# Values of width of the top valence band, volume per atom, density and shortest interatomic distance for crystals that contain sulfur

Here you'll find 11 crystals that contain sulfur. For each, the width of the top valence band, volume per atom, density and shortest interatomic distance were calculated with PBE+D3(BJ) in the unnamed plane-wave code.

| crystal | structure | top valence band width (eV) | volume per atom (Å³) | density (g/cm³) | shortest distance (Å) |
|---|---|---|---|---|---|
| PbS | Cmcm | 2.1 | 25.50 | 7.79 | 2.704 |
| SnS2 | P6_3mc | 0.9 | 22.63 | 4.47 | 2.582 |
| MgS | rock salt | 2.4 | 17.13 | 2.73 | 2.578 |
| SnS2 | CdI2 type | 1.6 | 22.57 | 4.48 | 2.583 |
| MoS2 | P6_3/mmc | 1.7 | 17.30 | 5.12 | 2.398 |
| HfS2 | CdI2 type | 2.1 | 21.65 | 6.20 | 2.541 |
| ZrS2 | CdI2 type | 2.1 | 21.81 | 3.94 | 2.557 |
| MoS2 | 3R-MoS2 type | 1.9 | 17.21 | 5.15 | 2.399 |
| WS2 | 2H-MoS2 type | 1.9 | 17.43 | 7.88 | 2.407 |
| MoS2 | 2H-MoS2 type | 1.7 | 17.31 | 5.12 | 2.400 |
| SnS | GeS type | 1.8 | 23.77 | 5.27 | 2.642 |

The largest width of the top valence band in the table belongs to MgS, at 2.4 eV, and the smallest width of the top valence band belongs to SnS2 (P6_3mc), at 0.9 eV. The width of the top valence band doesn't follow the volume per atom in any obvious pattern across this table.

The volume per atom hardly tells SnS2 (P6_3mc) and SnS2 (CdI2 type) apart (22.63 Å³ against 22.57 Å³). The width of the top valence band does, with 0.9 eV against 1.6 eV. The mean width of the top valence band is 1.4 eV across the 3 crystals that contain tin, compared with 2.0 eV across the others.